Band gaps for a set of crystals of three elements

For this report I calculated the band gaps of 11 crystals of three elements, using PBE+D3 in GPAW, and the results are gathered in the table below. Before these calculations, the structures were relaxed using a different method, PBEsol. Unlike the other columns, the mean atomic mass comes straight from the formula rather than from the calculations.

| crystal | structure | band gap (eV) | mean atomic mass (u) |
|---|---|---|---|
| InAu3Sb | P2/m | 0.000 | 165 |
| Cu2SnBi | P-6m2 | 0.000 | 114 |
| GaAlSb2 | P3m1 | 0.497 | 85 |
| In2Se2S | P1 | 1.193 | 84 |
| SrZn2Ag | P4/mmm | 0.000 | 82 |
| Cd4SeS3 | P3m1 | 0.803 | 78 |
| Ga5SbAs4 | Cm | 0.247 | 77 |
| NaInS2 | Pna2_1 | 2.188 | 50 |
| AlGa2P3 | Cc | 1.624 | 43 |
| MgGeN2 | P3m1 | 0.255 | 31 |
| Al2GaN3 | Cm | 3.399 | 28 |

- Taking the 3 crystals that contain aluminium on their own gives a mean band gap of 1.840 eV, while the rest of the table averages 0.586 eV.
- In most cases a larger band gap goes with a lower mean atomic mass.
- In2Se2S goes against this. Its band gap is larger than that of Ga5SbAs4 (1.193 eV against 0.247 eV), yet its mean atomic mass is higher (84 u against 77 u).

As is usual for PBE+D3, the band gaps obtained are likely to be smaller than measured ones.